We compute the formation energy, density and volume per atom of 9 crystals of three elements with r2SCAN, using VASP, and collect the results in the table below. We obtain the mean atomic mass from the chemical formula, not from the calculations.

| crystal | structure | formation energy (eV/atom) | mean atomic mass (u) | density (g/cm³) | volume per atom (Å³) |
|---|---|---|---|---|---|
| CaCuO2 | P4/mmm | −2.02 | 33.91 | 4.809 | 11.707 |
| Zn2SnO3 | P3m1 | −1.35 | 49.58 | 5.990 | 13.743 |
| Ge3Sn2C3 | P3m1 | 0.68 | 61.42 | 6.021 | 16.939 |
| Al2InNi3 | P-3m1 | −0.45 | 57.48 | 7.360 | 12.967 |
| WMoSi4 | P4/mmm | −0.38 | 65.36 | 8.097 | 13.403 |
| TiIrO3 | R3c | −1.87 | 57.62 | 8.846 | 10.816 |
| LaGaAu | P6_3/mmc | −0.87 | 135.20 | 9.457 | 23.740 |
| RuBiO3 | R3c | −1.09 | 71.61 | 9.827 | 12.101 |
| PtSiPb | half-Heusler | −0.03 | 143.46 | 11.262 | 21.152 |

Of all entries, PtSiPb shows the highest density, at 11.262 g/cm³, while CaCuO2 shows the lowest density, at 4.809 g/cm³. The mean atomic mass and the density follow a common trend: where the mean atomic mass is higher, the density is usually higher too.

Ge3Sn2C3 and Al2InNi3 illustrate a departure: the mean atomic mass is 61.42 u for Ge3Sn2C3 and 57.48 u for Al2InNi3, but the density of Ge3Sn2C3 (6.021 g/cm³) is lower than that of Al2InNi3 (7.360 g/cm³). Density is the mean atomic mass divided by the volume per atom. In Ge3Sn2C3 each atom occupies 16.939 Å³, against 12.967 Å³ in Al2InNi3, and this more than compensates for the heavier atoms, so Ge3Sn2C3 is the less dense crystal.